**Films that contain palladium, computed mean nearest-neighbour distance and work function**

For 6 films that contain palladium, mean nearest-neighbour distance and work function were computed. The method was r2SCAN, and the program was the unnamed code. The table shows the results.

| crystal | crystal structure | film | mean nearest-neighbour distance (Å) | work function (eV) |
|---|---|---|---|---|
| Pd4As4Se3S(110) | – | 9 Å, S at the surface | 2.38 | 5.2 |
| ScZnPd(100) | Cmcm | 4.3 Å | 2.62 | 4.0 |
| PdSe2(100) | Pa-3 | 15.8 Å | 2.45 | 5.0 |
| Pd4As4TeSe3(110) | – | 9 Å, Te at the surface | 2.46 | 4.8 |
| AuPdGe4Sn4(010) | – | 12 Å, Ge at the surface | 2.73 | 4.5 |
| AgPd3(100) | I4/mmm | 3.9 Å | 2.70 | 4.8 |

A larger mean nearest-neighbour distance mostly goes with a smaller work function. AuPdGe4Sn4(010) and ScZnPd(100) break the trend. The mean nearest-neighbour distance is larger for AuPdGe4Sn4(010) (2.73 Å) than for ScZnPd(100) (2.62 Å). The work function is larger for AuPdGe4Sn4(010) (4.5 eV) than for ScZnPd(100) (4.0 eV). AuPdGe4Sn4(010) has the largest mean nearest-neighbour distance in the table, 2.73 Å. The smallest mean nearest-neighbour distance belongs to Pd4As4Se3S(110), with 2.38 Å.